Substitution energy and change in volume per atom across point defects in crystals that contain sulfur

The table below lists 15 point defects in crystals that contain sulfur with their substitution energy and change in volume per atom, all calculated with PBEsol in VASP.

```
crystal	crystal structure	defect	substitution energy (eV)	change in volume (%)
CoCu2SnS4	I-42m	Pb-doped, cell of 32 atoms	1.20	4.071
ZnGeCS	I2_12_12_1	Sb-doped, cell of 32 atoms	2.72	2.456
Zn3Hg3SeS5	P3m1	In-doped, cell of 36 atoms	1.00	2.388
Na4CaCS	P-6m2	Cl-doped, cell of 28 atoms	-0.51	2.286
Zn5Te4S	R3m	Sb-doped, cell of 40 atoms	1.92	1.837
Zn2BeCd3S6	P3m1	Bi-doped, cell of 36 atoms	2.43	1.430
ZnS	P6_3mc	Al-doped, cell of 36 atoms	1.14	1.303
ZnCd3Se2S2	P3m1	Ga-doped, cell of 32 atoms	0.83	1.123
Mg6SeS5	P3m1	Sb-doped, cell of 48 atoms	3.36	1.004
ZnHgS2	P3m1	In-doped, cell of 32 atoms	-0.39	0.599
ScCuTeS	Pmm2	Zr-doped, cell of 32 atoms	0.78	0.049
Pb2TeS	P4/mmm	Bi-doped, cell of 32 atoms	1.40	-0.265
Co9S8	Fm-3m	O-doped, cell of 34 atoms	0.96	-0.710
PbS	rock salt	P-doped, cell of 32 atoms	1.76	-0.781
Zn3Al2S6	R3	N-doped, cell of 33 atoms	2.81	-1.762
```

Sb-doped Mg6SeS5 has the highest substitution energy of the table, 3.36 eV. At the other end is Cl-doped Na4CaCS, with -0.51 eV. The substitution energy does not follow the change in volume per atom in any clear way across this table. All defects considered here are neutral. Their energies are given for atoms exchanged with the pure elements.